We calculated the maximum shift of a host atom and defect formation energy for 8 point defects in crystals that contain molybdenum, using rev-vdW-DF2 in VASP, and collected the results in the table that follows.

| crystal | crystal structure | defect | max. shift of a host atom (Å) | defect formation energy (eV) |
|---|---|---|---|---|
| TaReMo2S8 | Pmm2 | Re interstitial, cell of 25 atoms | 0.24 | 4.5 |
| WMo3Te8 | Imm2 | Te vacancy (site 1 of 4), cell of 23 atoms | 0.10 | 2.9 |
| TiMoSeS3 | P3m1 | Se-on-S antisite (site 1 of 6), cell of 36 atoms | 0.06 | 0.5 |
| Mo4Te5S3 | P3m1 | H interstitial, cell of 37 atoms | 0.08 | 0.4 |
| Mo2TeSe2S | P3m1 | Te vacancy, cell of 23 atoms | 0.10 | 1.9 |
| WMoTe4 | P-6m2 | Mo-on-Te antisite (next to 3 W), cell of 24 atoms | 0.30 | 3.9 |
| WMoSe4 | P-6m2 | W-on-Mo antisite, cell of 24 atoms | 0.01 | 0.4 |
| MoTeSe | P3m1 | Te vacancy (site 1 of 4), cell of 35 atoms | 0.04 | 2.5 |

The Mo-on-Te antisite in WMoTe4 comes out with the largest maximum shift of a host atom in the table, 0.30 Å, while the W-on-Mo antisite in WMoSe4 has the smallest, 0.01 Å. Looking across the table, a higher defect formation energy tends to come with a larger maximum shift of a host atom. Compare the Te vacancy in MoTeSe with the H interstitial in Mo4Te5S3. The defect formation energy is higher for the Te vacancy in MoTeSe (2.5 eV against 0.4 eV), but the maximum shift of a host atom of the Te vacancy in MoTeSe is smaller (0.04 Å against 0.08 Å). If you split the table, the 4 crystals that contain selenium come to a mean maximum shift of a host atom of 0.05 Å, and the rest to 0.18 Å.